# Computed elastic constant C11, transverse speed of sound and mean nearest-neighbour distance of selected crystals that contain magnesium

Listed here are 12 crystals that contain magnesium together with their elastic constant C11, transverse speed of sound and mean nearest-neighbour distance, each obtained from a PET-OMAD-S calculation in UPET.

| crystal | C11 (GPa) | transverse speed of sound (km/s) | mean nearest-neighbour distance (Å) |
|---|---|---|---|
| Mg2TeSe (I-42d) | 46 | 1.7 | 2.6327 |
| MgIn4CdTe8 (F-43m) | 50 | 1.4 | 2.8511 |
| BaMgSi (P4/nmm) | 76 | 2.5 | 3.0039 |
| MgCu2GeSe4 (I-4) | 79 | 2.1 | 2.4061 |
| Mg3BeSeS3 (R3m) | 82 | 2.6 | 2.3296 |
| MgHfBi2 (R-3m) | 85 | 1.5 | 2.9800 |
| MgPb2SeS2 (P-3m1) | 86 | 2.1 | 2.8251 |
| SrMgSi (P4/nmm) | 94 | 3.2 | 2.9431 |
| Ca2MgSe3 (P-3m1) | 95 | 2.9 | 2.8387 |
| MgNi2Sn (Heusler) | 150 | 2.5 | 2.6383 |
| MgNiSb (half-Heusler) | 153 | 2.8 | 2.6033 |
| CaMg2AsN (P4/mmm) | 161 | 4.2 | 2.3396 |

CaMg2AsN shows the highest transverse speed of sound in the table (4.2 km/s), while the lowest belongs to MgIn4CdTe8 (1.4 km/s). Where the transverse speed of sound is higher, the elastic constant C11 is mostly higher as well. For BaMgSi (transverse speed of sound 2.5 km/s, elastic constant C11 76 GPa) and MgHfBi2 (transverse speed of sound 1.5 km/s, elastic constant C11 85 GPa), the tendency fails: the higher transverse speed of sound belongs to BaMgSi, yet its elastic constant C11 is lower.